For 8 crystals that contain bismuth, we calculated the density, mean nearest-neighbour distance and formation energy with SevenNet-0, using SevenNet. The results are collected in the table below. The mean atomic mass listed alongside is simply derived from each formula.

```
crystal	structure	mean atomic mass (u)	density (g/cm³)	mean nearest-neighbour distance (Å)	formation energy (eV/atom)
CaLaBi	I4/mmm	129.32	6.39	3.26	-0.7444
VAlBi	P3_112	95.63	8.24	2.86	0.2605
PdPtBiI	P3m1	159.34	11.12	2.86	-0.1348
BiAsSe	Pnma	120.96	7.49	2.76	-0.1616
Ga3Bi2As	P3m1	117.01	6.51	2.62	-0.0680
Ba2TaBiO6	C2/m	76.06	7.78	2.19	-2.5910
AlRuBi2O6	R3	64.20	8.75	2.03	-1.4990
TaBiO4	I4_1/a	75.65	9.16	1.99	-2.2391
```

The mean atomic mass and the mean nearest-neighbour distance largely go together in this set: a higher mean atomic mass usually comes with a larger mean nearest-neighbour distance. The trend does not hold for BiAsSe and VAlBi. Although the mean atomic mass of BiAsSe is higher (120.96 u versus 95.63 u), its mean nearest-neighbour distance (2.76 Å) is smaller than that of VAlBi (2.86 Å). CaLaBi has the largest mean nearest-neighbour distance in the table, at 3.26 Å, and TaBiO4 has the smallest mean nearest-neighbour distance, at 1.99 Å.